### Calculated band gap and mean nearest-neighbour distance of sheets that contain barium

Using VASP with PBEsol, I obtained band gap and mean nearest-neighbour distance for 9 sheets that contain barium. These are listed in the table.

```
crystal       band gap (eV)  mean nearest-neighbour distance (Å)
Ba3SO6                  3.1                                1.947
BaSn3O4                 1.8                                2.193
BaZrPCl                 0.5                                2.749
BaSrHf2Se12             0.0                                2.753
Ba2ZrSnP2Cl2            0.4                                2.758
BaHfSe6                 0.0                                2.797
BaSr3I4F4               4.3                                2.804
BaSnPCl                 1.2                                2.874
BaIBr                   4.5                                3.271
```

I obtain almost equal mean nearest-neighbour distances for BaSrHf2Se12 and BaSr3I4F4, 2.753 Å and 2.804 Å, yet a band gap of 0.0 eV for BaSrHf2Se12 and 4.3 eV for BaSr3I4F4. No clear connection between the mean nearest-neighbour distance and the band gap shows up in these results. The 3 crystals that contain chlorine have a mean band gap of 0.7 eV. The others have a mean of 2.3 eV.